Calculated band gap and volume per atom of 12 crystals of space group P-43m are given below. Method: vdW-DF-cx. Program: SIESTA 5.4.2. The mean atomic mass is not a calculated result. It follows from the formula.

| crystal | band gap (eV) | mean atomic mass (u) | volume per atom (Å³) |
|---|---|---|---|
| GaIn3As4 | 0.00 | 89.23 | 27.68 |
| Mg3Sb2As4 | 0.00 | 68.46 | 28.77 |
| InB3Sb4 | 0.00 | 79.29 | 22.30 |
| Ga4SbN3 | 0.00 | 55.33 | 15.54 |
| In4As3P | 0.00 | 89.38 | 28.33 |
| Cd4TeSe3 | 0.57 | 101.77 | 29.62 |
| Cd4Te3Se | 0.64 | 113.93 | 32.65 |
| CuAg3Br4 | 0.84 | 88.35 | 28.07 |
| Zn4Te3Se | 1.09 | 90.41 | 27.70 |
| Zn4TeSe3 | 1.10 | 78.25 | 24.78 |
| TaCu3S4 | 1.94 | 62.48 | 20.47 |
| LiAlF4 | 6.97 | 18.32 | 12.25 |

Cd4Te3Se has the largest volume per atom in the table (32.65 Å³), LiAlF4 the smallest (12.25 Å³). In most cases, the larger the volume per atom, the higher the mean atomic mass.

Against the tendency: volume per atom 28.77 Å³ for Mg3Sb2As4 and 27.68 Å³ for GaIn3As4, mean atomic mass 68.46 u and 89.23 u. The mean atomic mass of Mg3Sb2As4 is thus lower despite its larger volume per atom. Mean volume per atom: 28.69 Å³ for the 4 crystals that contain selenium, 22.93 Å³ for the rest.